### Change in volume per atom and distance to the site's neighbours for a set of tin-doped crystals

For this exercise I calculated the change in volume per atom and distance to the site's neighbours of 11 tin-doped crystals with PBE, running VASP, and collected the results in the table below.

| crystal | crystal structure | defect | change in volume (%) | mean distance to neighbours (Å) |
|---|---|---|---|---|
| LiFeAs | P4/nmm | Sn-doped, cell of 24 atoms | 1.69 | 2.610 |
| InAlSb2 | P3m1 | Sn-doped, −1.2% biaxial strain in the (0001) plane, cell of 36 atoms | 0.93 | 2.903 |
| SrAuAs | Cmcm | Sn-doped, +3% biaxial strain in the (10-10) plane, cell of 24 atoms | 0.31 | 2.703 |
| AlGaSbAs | Pmm2 | Sn-doped, −3% biaxial strain in the (001) plane, cell of 32 atoms | 0.47 | 2.618 |
| Ga7Sb3P4 | Cm | Sn-doped, cell of 28 atoms | -0.25 | 2.622 |
| SiO2 | P4_2/mnm | Sn-doped, cell of 48 atoms | 3.36 | 1.995 |
| Au4PbBi | I-4m2 | Sn-doped, −0.8% biaxial strain in the (001) plane, cell of 24 atoms | -0.38 | 3.376 |
| TiVO3 | R3c | Sn-doped, cell of 40 atoms | 1.88 | 2.100 |
| Ga2In3As2P3 | R3m | Sn-doped, cell of 30 atoms | 1.20 | 2.619 |
| GaInO3 | R32 | Sn-doped, cell of 40 atoms | 0.94 | 2.133 |
| CsBi2 | cubic Laves | Sn-doped, cell of 24 atoms | -0.10 | 3.434 |

The largest change in volume per atom in the table belongs to Sn-doped SiO2 (3.36 %), the smallest to Sn-doped Au4PbBi (-0.38 %). On the whole, change in volume per atom falls as distance to the site's neighbours rises in this table, though not in every case.

Compare Sn-doped InAlSb2 with Sn-doped Ga7Sb3P4: with distance to the site's neighbours values of 2.903 Å and 2.622 Å, the distance to the site's neighbours of Sn-doped InAlSb2 is larger. Its change in volume per atom, however, is larger, at 0.93 % against -0.25 %. Sn-doped LiFeAs and Sn-doped Ga7Sb3P4 have nearly the same distance to the site's neighbours (2.610 Å and 2.622 Å) but clearly different changes in volume per atom (1.69 % and -0.25 %).